What follows are the calculated change in volume per atom, distance to the site's neighbours and substitution energy of 7 chlorine-doped crystals. The method was r2SCAN, and the program was the unnamed code.

```
crystal      crystal structure                      defect  change in volume (%)  mean distance to neighbours (Å)  substitution energy (eV)
CdHgTeSe                   R3m  Cl-doped, cell of 28 atoms                  2.00                            2.973                      0.25
La4Se3S                  Pm-3m  Cl-doped, cell of 32 atoms                  0.27                            3.179                      1.03
Ni3Se4                    C2/m  Cl-doped, cell of 28 atoms                  0.41                            2.511                     -0.24
GeO2                  P4_2/mnm  Cl-doped, cell of 24 atoms                  8.87                            2.278                      5.77
La2SeS                  P4/mmm  Cl-doped, cell of 32 atoms                  0.16                            3.121                      1.09
Mg2Pb4Se3S3                 Cm  Cl-doped, cell of 24 atoms                  0.72                            3.112                      0.08
Ta3S5                       P1  Cl-doped, cell of 32 atoms                  0.28                            2.529                      0.40
```

Cl-doped GeO2 has the highest substitution energy in the table. The lowest belongs to Cl-doped Ni3Se4. In this table, the change in volume per atom and the substitution energy show no clear relation.